Crystals that contain molybdenum: calculated minimum direct gaps

For 16 crystals that contain molybdenum, the table gives the minimum direct gaps as we calculate them with r2SCAN, using VASP 6.6.1. These calculations start from structures that we relax beforehand with r2SCAN+rVV10. We take the mean atomic mass from the formula, not from the calculations.

| crystal | structure | minimum direct gap (eV) | mean atomic mass (u) |
|---|---|---|---|
| Mo4Te7Se | Pm | 0.938 | 113 |
| Mo4Te7Se | Cm | 0.982 | 113 |
| WMo3Te8 | Pmm2 | 1.001 | 124 |
| WMo3Te8 | Imm2 | 1.032 | 124 |
| MoTe2 | P6_3/mmc | 1.080 | 117 |
| WMoTe4 | Cmm2 | 1.137 | 132 |
| WMoTe4 | Cm | 1.143 | 132 |
| MoO3 | Cmcm | 1.217 | 36 |
| MoTeSe | P6_3mc | 1.302 | 101 |
| MoS3 | Pnma | 1.323 | 48 |
| WMoTeS3 | P2_1/m | 1.333 | 84 |
| WMo3Se8 | Pmm2 | 1.339 | 92 |
| WMo3S8 | Pmm2 | 1.669 | 61 |
| Hg2MoO4 | C2/c | 1.968 | 80 |
| WMoO6 | Pmn2_1 | 2.650 | 47 |
| MoO3 | P2_1/m | 3.138 | 36 |

Crystals with a higher mean atomic mass mostly have a smaller minimum direct gap. WMoTe4 (Cmm2) and Mo4Te7Se (Pm) go against this tendency: WMoTe4 (Cmm2) has the higher mean atomic mass (132 u against 113 u), yet its minimum direct gap is larger, 1.137 eV against 0.938 eV. The series WMo3S8 1.669 eV, WMo3Se8 1.339 eV, WMo3Te8 (Pmm2) 1.001 eV replaces one element by the next one down the group, and each step lowers the minimum direct gap. Mo4Te7Se (Pm) gives the smallest minimum direct gap we find in this table, 0.938 eV, while MoO3 (P2_1/m) gives the largest minimum direct gap, 3.138 eV.